Calculated effective electron mass, Poisson's ratio, birefringence and electronic permittivity for crystals that contain iodine

The table lists the effective electron mass, Poisson's ratio, birefringence and electronic permittivity of 6 crystals that contain iodine. All values were calculated with PBE+D3(BJ) in VASP 6.6.1.

| crystal | electron mass (mₑ) | Poisson's ratio | birefringence, extraordinary less ordinary index | electronic relative permittivity |
|---|---|---|---|---|
| Sb2I3Cl3 (P31m) | 0.47 | 0.268 | −0.47 | 5.81 |
| Bi2IBrO2 (P4mm) | 0.38 | 0.240 | −0.43 | 7.30 |
| BiI3 (P-31m) | 0.35 | 0.265 | −0.34 | 6.82 |
| LaIO (P4/nmm) | 0.80 | 0.202 | −0.12 | 5.01 |
| Ca2I3Br (P3m1) | 0.79 | 0.271 | −0.08 | 3.73 |
| Be2PI (P3m1) | 0.48 | 0.240 | −0.07 | 6.51 |

As a rule, the electronic permittivity is lower where the effective electron mass is larger. The rule is not strict. Not every pair fits. For Bi2IBrO2 the effective electron mass is 0.38 mₑ and the electronic permittivity is 7.30. For BiI3 they are 0.35 mₑ and 6.82. The electronic permittivity of Bi2IBrO2 is higher, although its effective electron mass is larger. The largest effective electron mass belongs to LaIO, at 0.80 mₑ. The smallest effective electron mass belongs to BiI3, at 0.35 mₑ.